# Computed mean nearest-neighbour distance and density of selected crystals that contain lanthanum

This table gives the mean nearest-neighbour distance and density of 7 crystals that contain lanthanum, as obtained from PET-OMAD-S calculations carried out in UPET 0.3.1.

```
crystal    structure  mean nearest-neighbour distance (Å)  density (g/cm³)
La2Mn2I        P-6m2                                 2.81            7.067
LaYN2           R-3m                                 2.50            6.541
LaYN2           C2/m                                 2.44            6.518
La2ScAlO6     P4/mmm                                 2.08            6.087
La2Zr2O7       Fd-3m                                 2.16            5.960
LaNbO4        I4_1/a                                 1.97            5.750
LaYSc2O6       P-6m2                                 2.11            4.848
```

Among the crystals in the table, La2Mn2I has the largest mean nearest-neighbour distance (2.81 Å) and LaNbO4 has the smallest mean nearest-neighbour distance (1.97 Å). In most cases, a larger mean nearest-neighbour distance goes together with a higher density. La2Zr2O7 is an exception to this trend: its mean nearest-neighbour distance is larger than that of La2ScAlO6 (2.16 Å against 2.08 Å), yet its density is lower (5.960 g/cm³ against 6.087 g/cm³). Although the mean nearest-neighbour distance of La2ScAlO6 (2.08 Å) is close to that of LaYSc2O6 (2.11 Å), the two differ clearly in density, with 6.087 g/cm³ and 4.848 g/cm³.